**Results for crystals of space group Cmmm: formation energy, bulk modulus, shear modulus and mean nearest-neighbour distance**

The table lists the formation energy, bulk modulus, shear modulus and mean nearest-neighbour distance of 17 crystals of space group Cmmm. I calculated all values with MACE-MPA-0 in MACE 0.3.16.

```
crystal     formation energy (eV/atom)  bulk modulus (GPa)  shear modulus (GPa)  mean nearest-neighbour distance (Å)
BaCaAl8                         -0.208                  54                   27                                2.816
Ga3Ru5                          -0.104                 241                   77                                2.621
ScNi2Pt3                        -0.508                 175                   60                                2.585
Fe2Ni5Pt                        -0.122                 215                   99                                2.514
Al4CoIr                         -0.555                 143                   72                                2.485
CoIr2RuSi8                      -0.432                 169                   24                                2.378
AlWS4                           -0.555                  59                   29                                2.337
Zr3VN4                          -1.499                 213                  112                                2.233
K3TaSb2O9                       -2.052                 149                  105                                2.175
CaPt3O6                         -1.221                 167                   64                                2.055
HfNb3O8                         -2.838                 225                   78                                2.052
V4AlGaB4                        -0.617                 238                  138                                2.051
YTaO4                           -3.321                 171                   75                                2.037
ScNbO4                          -3.137                 173                   81                                2.027
RuPbO4                          -1.015                 106                   47                                2.023
ScTaO4                          -3.330                 187                   90                                2.013
Mn4AlGaB4                       -0.419                 211                  128                                2.007
```

- At the top of the formation energy range is Ga3Ru5 with -0.104 eV/atom, and at the bottom is ScTaO4 with -3.330 eV/atom.
- Where the mean nearest-neighbour distance is larger, the formation energy is mostly higher too.
- An exception to this is Zr3VN4. Its mean nearest-neighbour distance (2.233 Å) is larger than that of Mn4AlGaB4 (2.007 Å), yet its formation energy (-1.499 eV/atom) is lower than the -0.419 eV/atom of Mn4AlGaB4.